**Films with (001) faces: surface energy, mean nearest-neighbour distance, work function and density of states near the Fermi level**

The 8 films with (001) faces in the following table are characterised by their surface energy, mean nearest-neighbour distance, work function and density of states near the Fermi level, each value being the result of a calculation with PBEsol in VASP.

| crystal | crystal structure | film | surface energy (J/m²) | mean nearest-neighbour distance (Å) | work function (eV) | DOS within 0.2 eV of the Fermi level (states/eV per atom) |
|---|---|---|---|---|---|---|
| In(001) | I-43d | 3.9 Å | 0.6 | 2.975 | 4.35 | 1.02 |
| RhSn(001) | P2_13 | 10.3 Å | 1.2 | 2.641 | 4.47 | 0.54 |
| LiAg2(001) | P2/m | 6.9 Å | 0.9 | 2.805 | 4.06 | 0.34 |
| Al2CuPt(001) | P2_1 | 14.5 Å | 1.4 | 2.513 | 4.57 | 0.29 |
| ZrSi2(001) | Fddd | 6.7 Å | 1.9 | 2.573 | 3.57 | 0.73 |
| Fe2C(001) | Pnnm | 7.0 Å | 3.0 | 1.869 | 4.61 | 0.88 |
| TiRuO4(001) | P2_1/c | 4.9 Å | 1.3 | 1.847 | 5.65 | 0.37 |
| Ni2PdSb4(001) | C2/m | 15.9 Å | 0.6 | 2.573 | 4.58 | 0.52 |

The work function broadly moves against the mean nearest-neighbour distance, so that crystals whose mean nearest-neighbour distance is larger tend to have a work function that is smaller. A departure from this tendency is seen for In(001) and ZrSi2(001). Of the two, In(001) has the larger mean nearest-neighbour distance, 2.975 Å compared with 2.573 Å, whereas its work function, 4.35 eV, is larger than the 3.57 eV of ZrSi2(001). With respect to mean nearest-neighbour distance, Fe2C(001) and TiRuO4(001) are almost alike, at 1.869 Å and 1.847 Å, yet the work function is 4.61 eV for the one and 5.65 eV for the other. Among these crystals the work function is largest for TiRuO4(001), at 5.65 eV, and smallest for ZrSi2(001), at 3.57 eV.